### Debye temperature and lattice parameter a of crystals of space group P-43m

The table below lists the Debye temperature and lattice parameter a of 7 crystals of space group P-43m. I calculated all values with PBE+D3(BJ) in SIESTA 5.4.2.

| crystal | elastic Debye temperature (K) | a (Å) |
|---|---|---|
| Mg3Ag2Se4 | 112.61 | 6.13 |
| Ga4As3P | 354.86 | 5.65 |
| Mg3Ag2Te4 | 143.78 | 6.52 |
| Ga4AsP3 | 390.31 | 5.54 |
| CaZn3O4 | 285.66 | 4.73 |
| Mg3Ag2S4 | 220.16 | 5.86 |
| Cd4S3O | 181.33 | 5.67 |

On the whole, lattice parameter a falls as Debye temperature rises in this table, though not in every case. Not every pair fits. The lattice parameter a of Ga4As3P is larger than that of CaZn3O4 (5.65 Å against 4.73 Å), although the Debye temperature of Ga4As3P is higher (354.86 K against 285.66 K). I expected a steady trend along Mg3Ag2S4 220.16 K, Mg3Ag2Se4 112.61 K, Mg3Ag2Te4 143.78 K, a series in which just one element moves down a group, but the Debye temperature changes direction. The Debye temperature ranges from 112.61 K for Mg3Ag2Se4 up to 390.31 K for Ga4AsP3. I split the table into the 3 crystals that contain magnesium and the remaining ones. Their mean Debye temperatures are 158.85 K and 303.04 K.